Listed are 8 crystals of the CsCl type and their maximum atomic spin moments. The calculations used WC and were carried out in Elk 10.4.9. The crystal structures were relaxed beforehand with PBEsol. The mean atomic mass is taken from the formula of each crystal. It is not a result of the calculations.

| crystal | mean atomic mass (u) | max. spin moment of an atom (μB) |
|---|---|---|
| CoPt | 127.01 | 1.888 |
| MnRu | 78.00 | 2.905 |
| MnCo | 56.94 | 2.685 |
| FeCo | 57.39 | 2.739 |
| MgMn | 39.62 | 3.237 |
| CoSi | 43.51 | 0.490 |
| MnPt | 125.01 | 3.816 |
| MnAl | 40.96 | 1.819 |

Knowing the maximum atomic spin moment of a crystal here says little about its mean atomic mass. The mean maximum atomic spin moment is 2.892 μB for the 5 crystals that contain manganese and 1.706 μB for all others.